For 9 crystals that contain vanadium, the minimum direct gaps were calculated with LDA using GPAW. The results are tabulated below. Before these runs, the structures had been relaxed using r2SCAN. Mean atomic masses were taken from the formulas, not from the calculations.

```
crystal          minimum direct gap (eV)  mean atomic mass (u)
VTl3Se4 (I-43m)                    1.561                   122
Li7VAs4 (C2/c)                     1.014                    33
LiV4BiO12 (P-1)                    1.529                    34
Na3VSe4 (I-43m)                    0.531                    54
TaNb2VO10 (Pm)                     1.250                    41
V2O5 (C2/c)                        1.396                    26
TaVO5 (P2_1/m)                     1.701                    45
YVO4 (I4_1/a)                      2.722                    34
LuVO4 (I4_1/a)                     2.487                    48
```

The minimum direct gap and the mean atomic mass did not follow each other in any clear way here.